The table below lists lattice parameter a and lattice parameter b for 18 crystals of space group P1 that contain nitrogen, all calculated with r2SCAN in VASP.

```
crystal,a (Å),b (Å)
Ta3NbV2N3,4.835,5.170
Ta4Nb2CN2,4.934,5.333
SiGe3N4O2,5.055,5.423
MgZnSiGeN4,5.087,5.363
TiTaNbCN2,5.109,5.259
YZn2InSi2N6,5.115,5.713
Mg3Si2Ge2SnN8,5.262,5.474
ZrZn4SiGeSnN8,5.285,5.646
CuAsN2,5.434,5.612
Mg5ZnAl4N8,5.490,6.258
Si11GeN16,5.646,7.780
Al3In5N8,5.794,5.849
Al7GaP4N4,5.987,6.947
Al3Ga5P4N4,6.037,7.007
Hf3Si6Ge3N16,6.044,8.060
Zr3Si6Ge3N16,6.072,8.068
AlGaAsN,6.322,7.069
Ta6NbSbN8O8,6.806,7.740
```

Of all entries, Zr3Si6Ge3N16 has the largest lattice parameter b, at 8.068 Å, and Ta3NbV2N3 the smallest, at 5.170 Å. There is a clear tendency in the table for a larger lattice parameter a to come with a larger lattice parameter b. The tendency does not hold for Al3Ga5P4N4 compared with Si11GeN16. Although the lattice parameter a of Al3Ga5P4N4 is larger, at 6.037 Å against 5.646 Å, its lattice parameter b of 7.007 Å is smaller than the 7.780 Å of Si11GeN16.